Substitution energy, change in volume per atom and distance to the site's neighbours of point defects in crystals that contain nitrogen

Values of substitution energy, change in volume per atom and distance to the site's neighbours for 8 point defects in crystals that contain nitrogen are given below. They were calculated with MACE 0.3.16 at the MACE-MPA-0+D3(BJ) level.

```
crystal     crystal structure                      defect  substitution energy (eV)  change in volume (%)  mean distance to neighbours (Å)
MgSiN2                 Pna2_1  Zn-doped, cell of 32 atoms                      1.65                  -0.2                            2.068
Ga5InN6                  P3m1  Si-doped, cell of 36 atoms                     -0.88                  -1.0                            1.791
ScAlN2                   R-3m  Zn-doped, cell of 32 atoms                      3.50                   1.5                            2.176
ZnN2O6                   Pa-3  Al-doped, cell of 36 atoms                     -2.67                  -1.6                            1.935
GaIn3N4                  P3m1   O-doped, cell of 32 atoms                     -2.63                   0.3                            2.234
Sc5InN6                  P2/m   O-doped, cell of 24 atoms                     -2.98                  -0.5                            2.276
Li16Nb2N8O                R-3  Pb-doped, cell of 27 atoms                      3.78                  16.8                            2.778
Si3Ge3N8                   Cc   V-doped, cell of 28 atoms                     -0.21                   0.2                            1.840
```

Where the substitution energy is higher, the change in volume per atom is mostly larger too. Compare Zn-doped MgSiN2 with O-doped GaIn3N4. The substitution energy is 1.65 eV for Zn-doped MgSiN2 and -2.63 eV for O-doped GaIn3N4. The change in volume per atom is -0.2 % for Zn-doped MgSiN2 and 0.3 % for O-doped GaIn3N4, so Zn-doped MgSiN2 has the smaller change in volume per atom despite its higher substitution energy. For Pb-doped Li16Nb2N8O the substitution energy is 3.78 eV, the highest value here. For O-doped Sc5InN6 it is -2.98 eV, the lowest value. The 3 crystals that contain indium have a mean substitution energy of -2.16 eV. The others have a mean of 1.21 eV.

The defects are neutral. Their energies are for atoms exchanged with the pure elements.